Comparing gallium vacancies by outward shift of the neighbours and maximum shift of a host atom

Here the calculated outward shift of the neighbours and maximum shift of a host atom are shown for 18 gallium vacancies. The values come from LDA calculations carried out in VASP.

| crystal | crystal structure | defect | mean outward shift of neighbours (Å) | max. shift of a host atom (Å) |
|---|---|---|---|---|
| La2AlGaO6 | C2/m | Ga vacancy, cell of 39 atoms | 0.1 | 0.15 |
| GaAlN2 | P3m1 | Ga vacancy, cell of 35 atoms | 0.2 | 0.20 |
| Ga3AlN4 | P3m1 | Ga vacancy (site 3 of 3), cell of 31 atoms | 0.2 | 0.20 |
| AlGa2AsP2 | P3m1 | Ga vacancy (next to 4 P), cell of 23 atoms | -0.2 | 0.24 |
| Ga2SbAs | P-4m2 | Ga vacancy (next to 4 As), cell of 23 atoms | -0.2 | 0.24 |
| GaAlP2 | P3m1 | Ga vacancy (site 2 of 3), cell of 35 atoms | -0.2 | 0.24 |
| Al2Ga3InN6 | Cm | Ga vacancy (site 1 of 3), cell of 35 atoms | 0.2 | 0.28 |
| GaInAs2 | P-4m2 | Ga vacancy, cell of 31 atoms | -0.3 | 0.31 |
| Ga5SbAs4 | R3m | Ga vacancy (site 1 of 5), cell of 29 atoms | -0.3 | 0.32 |
| GaAlSb2 | Cm | Ga vacancy (site 1 of 3), cell of 35 atoms | -0.3 | 0.38 |
| GaInN2 | P3m1 | Ga vacancy (site 1 of 3), cell of 35 atoms | 0.3 | 0.41 |
| Al3Ga3Sb5P | P3m1 | Ga vacancy (site 2 of 3), cell of 35 atoms | -0.4 | 0.41 |
| AlGaInSb2P | C222_1 | Ga vacancy, cell of 23 atoms | -0.4 | 0.42 |
| Ga3InAs2N2 | Amm2 | Ga vacancy (site 1 of 2), cell of 31 atoms | 0.3 | 0.43 |
| GaIn2AsP2 | P3m1 | Ga vacancy, cell of 23 atoms | -0.2 | 0.44 |
| AlGaPN | P3m1 | Ga vacancy (next to 1 N and 3 P), −1% biaxial strain in the (0001) plane, cell of 31 atoms | -0.2 | 0.45 |
| GaP | R-3m | Ga vacancy, cell of 27 atoms | 0.0 | 0.48 |
| Nb3Ga3N8 | P-6 | Ga vacancy, cell of 27 atoms | 0.2 | 0.57 |

Looking at the maximum shift of a host atom column, the Ga vacancy in Nb3Ga3N8 comes out on top with 0.57 Å and the Ga vacancy in La2AlGaO6 at the bottom with 0.15 Å. In this table, the maximum shift of a host atom and the outward shift of the neighbours show no clear relation to each other. Among the crystals, 10 contain aluminium. Their mean maximum shift of a host atom is 0.30 Å, compared with 0.40 Å for the remaining ones.